**Crystals that contain magnesium compared by band gap, Young's modulus and elastic constant C44**

This table covers 8 crystals that contain magnesium. Its columns hold the band gap, Young's modulus and elastic constant C44, which we obtain from PBEsol calculations in VASP.

```
crystal	band gap (eV)	Young's modulus (GPa)	C44 (GPa)
MgSnB2O6 (R-3)	3.84	212.44	68.78
Mg4ZnSnO6 (P-3m1)	0.56	182.26	46.80
CaMgS2 (R-3m)	2.55	108.92	47.47
MgZn2Se3 (P-3m1)	0.00	103.10	40.77
SrMg2InGe (I4mm)	0.00	76.62	38.09
Mg2Sc6C (Fm-3m)	0.00	72.63	56.64
Mg3In (P6_3/mmc)	0.00	37.15	10.27
KMgAs (P6_3mc)	0.33	24.97	2.51
```

The elastic constant C44 is highest for MgSnB2O6 and lowest for KMgAs: 68.78 GPa against 2.51 GPa. Crystals with a higher Young's modulus mostly have a higher elastic constant C44 as well. The tendency fails for Mg4ZnSnO6 against Mg2Sc6C: the Young's modulus of Mg4ZnSnO6 is higher (182.26 GPa versus 72.63 GPa), and still its elastic constant C44 is lower (46.80 GPa versus 56.64 GPa).